The table below gives the volume per atom and band gap of 10 crystals of space group C2/m that contain bismuth, all calculated with PBE in Quantum ESPRESSO.

```
crystal	volume per atom (Å³)	band gap (eV)
Bi	34.068	0.0
PdBi2	26.074	0.0
TlBiSeO	24.410	0.4
Pb2BiPS6	23.688	0.0
NaLi2Bi3S6	22.664	1.5
In2Ni3Bi2	19.913	0.0
BaBiO3	17.115	0.0
Sr4NbBiO8	16.733	0.5
Ba2TaBiO6	16.074	2.6
NaTi2BiO6	15.768	2.8
```

The volume per atom ranges from 15.768 Å³ for NaTi2BiO6 up to 34.068 Å³ for Bi. There is a general tendency for the volume per atom to be smaller where the band gap is larger. The trend breaks down for TlBiSeO and In2Ni3Bi2. Although TlBiSeO has the larger band gap of the two (0.4 eV and 0.0 eV), its volume per atom is larger than that of In2Ni3Bi2 (24.410 Å³ and 19.913 Å³). The mean volume per atom is 18.020 Å³ for the 5 crystals that contain oxygen and 25.281 Å³ for all the others. Bear in mind that these calculations say nothing about whether every one of these crystals can be made. Some are known only as predictions.